The table below gives the transverse speed of sound, maximum zone-centre phonon frequency without LO shift and Poisson's ratio of 12 crystals of three elements, as calculated with PET-OMat-S in UPET.

| crystal | transverse speed of sound (km/s) | max. phonon at Γ, no LO shift (cm⁻¹) | Poisson's ratio |
|---|---|---|---|
| CoNi4Si10 (C2/m) | 3.05 | 395.4 | 0.36 |
| CoCuPt2 (R3m) | 2.29 | 261.7 | 0.32 |
| NbAl6W (Cmmm) | 3.91 | 403.5 | 0.22 |
| MnFe2Co (Imm2) | 3.79 | 306.1 | 0.22 |
| Mn2Cr2C (P4/mmm) | 4.27 | 785.5 | 0.22 |
| TiWC (Pna2_1) | 3.10 | 715.5 | 0.32 |
| Mg4MoN4 (P-43m) | 4.68 | 582.9 | 0.25 |
| NiMoGe4 (R-3m) | 2.07 | 228.6 | 0.37 |
| ZrV6N7 (R-3) | 2.49 | 667.1 | 0.42 |
| AuRuGe2 (Pmn2_1) | 2.12 | 238.8 | 0.33 |
| Zr5Hf2N7 (C2/m) | 3.81 | 503.5 | 0.27 |
| W2MoSi6 (C222) | 3.86 | 414.2 | 0.24 |

In general, a higher Poisson's ratio is accompanied by a lower transverse speed of sound, though the relation is not strict. An exception is found in Mg4MoN4 and MnFe2Co. The Poisson's ratio of Mg4MoN4 is higher (0.25 against 0.22), but its transverse speed of sound, at 4.68 km/s, is higher than that of MnFe2Co, at 3.79 km/s.